Single layers: effective hole mass and band gap

Calculated values of the effective hole mass and band gap are reported here for 9 single layers. All calculations used LDA as implemented in CP2K 2026.2.

| crystal | hole mass (mₑ) | band gap (eV) |
|---|---|---|
| SiSn3Se4S4 | 0.456 | 0.57 |
| SiSeS | 0.389 | 0.56 |
| SbI3 | 1.072 | 2.13 |
| GaSbSe3 | 0.344 | 0.36 |
| Ga3P2N | 0.613 | 1.15 |
| InI3 | 0.549 | 1.67 |
| ZrNCl | 3.095 | 1.90 |
| FeTe2C2N2 | 1.400 | 0.89 |
| GaB3AsN3 | 0.263 | 0.56 |

In general, the effective hole mass is larger where the band gap is larger, although the trend is not strict. The tendency does not hold for InI3 and FeTe2C2N2. Although InI3 has a larger band gap (1.67 eV, against 0.89 eV for FeTe2C2N2), its effective hole mass of 0.549 mₑ is smaller than the 1.400 mₑ of FeTe2C2N2. Of all entries, the effective hole mass is largest for ZrNCl, at 3.095 mₑ, and smallest for GaB3AsN3, at 0.263 mₑ.